Distance to the site's neighbours and change in volume per atom of point defects in crystals that contain germanium

Here are 11 point defects in crystals that contain germanium with their distance to the site's neighbours and change in volume per atom, all calculated with PBE in GPAW.

| crystal | crystal structure | defect | mean distance to neighbours (Å) | change in volume (%) |
|---|---|---|---|---|
| Si5Ge6Pb | P3m1 | 20% Ga | 2.506 | 1.3 |
| Ti4Si3Ge | P2/m | 8.33% Al, −1% biaxial strain in the (001) plane | 2.758 | 0.4 |
| Si7GeSn2 | Cm | 14.3% B | 2.186 | -8.4 |
| Si7Ge9 | P3m1 | As-doped, cell of 48 atoms | 2.506 | 0.6 |
| Si3Ge4C | Pm | 12.5% Sb | 2.610 | 3.5 |
| Ge | P6_3/mmc | 12.5% Ga | 2.517 | 0.4 |
| Si6Ge5C | Pmm2 | Sb-doped, cell of 24 atoms | 2.596 | 3.4 |
| MnNiGe | P6_3/mmc | 16.7% Au | 2.721 | 5.2 |
| Hf4Co7Ge6 | Im-3m | 25% Nb | 2.770 | -1.1 |
| SiGe | Cm | Mg-doped, cell of 24 atoms | 2.601 | 2.5 |
| Ge7C | P-43m | N-doped, cell of 32 atoms | 2.166 | 0.5 |

I see no clear relation between the change in volume per atom and the distance to the site's neighbours in this table. The change in volume per atom is largest for MnNiGe with 16.7% Au, at 5.2 %, and smallest for Si7GeSn2 with 14.3% B, at -8.4 %.